### Computed change in volume per atom, distance to the site's neighbours and maximum gap near the Fermi level of selected point defects in crystals that contain molybdenum

This table collects calculated change in volume per atom, distance to the site's neighbours and maximum gap near the Fermi level for 10 point defects in crystals that contain molybdenum, obtained with LDA in CP2K.

```
crystal    crystal structure                      defect  change in volume (%)  mean distance to neighbours (Å)  max. gap near the Fermi level (eV)
Mo2SeS3                 P3m1                    8.33% Sb                  1.58                            2.705                               0.376
Mo4Se5S3                P3m1                     6.67% P                 -1.47                            2.410                               0.445
MoSe2               P6_3/mmc  Br-doped, cell of 24 atoms                 -0.40                            2.602                               0.523
MoS2                P6_3/mmc  As-doped, cell of 24 atoms                 -0.35                            2.506                               0.445
Mo3SeS5                   Cm                      10% Cl                 -0.12                            2.486                               0.588
Mo4Te6SeS                 Pm                    8.33% Sb                 -1.77                            2.707                               0.257
MoSeS                    R3m                    8.33% Cl                 -0.74                            2.460                               0.570
Mo2TeSe2S               P3m1                    12.5% Cl                 -0.52                            2.510                               0.317
Mo2TeSeS2               P3m1  Bi-doped, cell of 24 atoms                  1.30                            2.815                               0.202
Mo2Te3Se                P3m1  As-doped, cell of 24 atoms                 -2.51                            2.552                               0.320
```

The maximum gap near the Fermi level of Mo3SeS5 with 10% Cl, 0.588 eV, is the largest value in the table, and that of Bi-doped Mo2TeSeS2, 0.202 eV, is the smallest. The maximum gap near the Fermi level and the distance to the site's neighbours tend to move in opposite directions: a larger maximum gap near the Fermi level usually goes with a smaller distance to the site's neighbours. Compared with Mo2TeSe2S with 12.5% Cl, Mo2SeS3 with 8.33% Sb has a larger maximum gap near the Fermi level (0.376 eV against 0.317 eV) but a larger distance to the site's neighbours (2.705 Å against 2.510 Å), which runs against the trend. On average, the maximum gap near the Fermi level is 0.274 eV for the 4 crystals that contain tellurium and 0.491 eV for the rest.